The table below gives the outward shift of the neighbours and maximum shift of a host atom of 9 aluminium vacancies. I calculated all values with SevenNet-l3i5 in SevenNet.

```
crystal,crystal structure,defect,mean outward shift of neighbours (Å),max. shift of a host atom (Å)
Al2InP3,P3m1,"Al vacancy (site 2 of 2), cell of 23 atoms",-0.18,0.18
TiAl2,Cmmm,"Al vacancy (site 3 of 3), cell of 35 atoms",-0.03,0.08
AlW2N,P6_3/mmc,"Al vacancy, cell of 31 atoms",0.00,0.10
Al3Sb2As,P3m1,"Al vacancy (site 3 of 6), cell of 47 atoms",-0.27,0.30
Mg2Al3GaO8,Cm,"Al vacancy (4-fold site), cell of 55 atoms",0.30,0.35
TaAlO4,C2/m,"Al vacancy, cell of 35 atoms",0.15,0.24
La3Al11,Immm,"Al vacancy (10-fold site), cell of 27 atoms",-0.05,0.28
Al3In3AsP5,P3m1,"Al vacancy (site 2 of 3), cell of 35 atoms",-0.11,0.36
AlCo,R-3m,"Al vacancy, cell of 31 atoms",-0.08,0.15
```

The Al vacancy in Al3In3AsP5 has the largest maximum shift of a host atom in the table, at 0.36 Å, while the Al vacancy in TiAl2 has the smallest, at 0.08 Å. In this table, the outward shift of the neighbours and the maximum shift of a host atom show no clear relation to each other.